# Point defects in crystals that contain selenium: calculated change in volume per atom and distance to the site's neighbours

For 9 point defects in crystals that contain selenium we calculated the change in volume per atom and distance to the site's neighbours with rVV10, using the unnamed plane-wave code, and the results are collected in the table below.

| crystal | crystal structure | defect | change in volume (%) | mean distance to neighbours (Å) |
|---|---|---|---|---|
| PtSe2 | CdI2 type | 5.56% Mg | -0.04 | 2.69 |
| Sb2Te2Se | R-3m | Si-doped, cell of 35 atoms | -1.48 | 2.73 |
| Hf3WSe8 | Pmm2 | As-doped, cell of 24 atoms | -0.40 | 2.66 |
| GaSe | P6_3/mmc | Al-doped, cell of 32 atoms | -0.17 | 2.52 |
| SnSb4Se7 | P-3m1 | As-doped, cell of 48 atoms | -0.69 | 2.97 |
| PdSe2 | Pa-3 | 12.5% Bi | 3.48 | 2.75 |
| Ge2SnPbSe4 | Pm | Sb-doped, +2.25% biaxial strain in the (001) plane, cell of 32 atoms | 0.23 | 2.83 |
| HfSe2 | CdI2 type | 5.56% In | 0.19 | 2.80 |
| Hf3TaTeSe7 | P3m1 | Nb-doped, cell of 48 atoms | 0.03 | 2.69 |

Of all the crystals listed, As-doped SnSb4Se7 has the largest distance to the site's neighbours (2.97 Å) and Al-doped GaSe the smallest (2.52 Å). Within this table, the distance to the site's neighbours and the change in volume per atom show no clear relation to each other.